This entry records calculated density and longitudinal speed of sound for 13 crystals of space group Immm. All values were obtained with MACE-MPA-0 as implemented in MACE 0.3.16.

| crystal | density (g/cm³) | longitudinal speed of sound (km/s) |
|---|---|---|
| YScB4 | 4.489 | 9.2 |
| SiGe2SnO8 | 5.832 | 7.9 |
| Ti2GeSnO8 | 5.253 | 7.8 |
| Co2Ni3Si10 | 4.824 | 7.5 |
| Ta3NbAl4O16 | 6.501 | 7.3 |
| Ti2TaRuO8 | 6.272 | 7.2 |
| La3Si2N3O4 | 6.620 | 6.7 |
| Y3In2N5 | 6.675 | 6.4 |
| Ir3RuO8 | 10.085 | 6.0 |
| Sr3Cu2O5 | 5.421 | 5.7 |
| Mn2Ni5 | 8.308 | 5.5 |
| MnCo5NiPt | 10.548 | 5.5 |
| Cu2Ru | 9.940 | 5.2 |

The density ranges from 4.489 g/cm³ for YScB4 to 10.548 g/cm³ for MnCo5NiPt. In most cases, a crystal with a higher density has a lower longitudinal speed of sound. Comparing Ta3NbAl4O16 with Sr3Cu2O5 gives a counterexample. The density is higher for Ta3NbAl4O16 (6.501 g/cm³ against 5.421 g/cm³), while the longitudinal speed of sound is higher (7.3 km/s against 5.7 km/s). The 3 crystals that contain ruthenium have a mean density of 8.766 g/cm³, the remaining ones a mean of 6.447 g/cm³.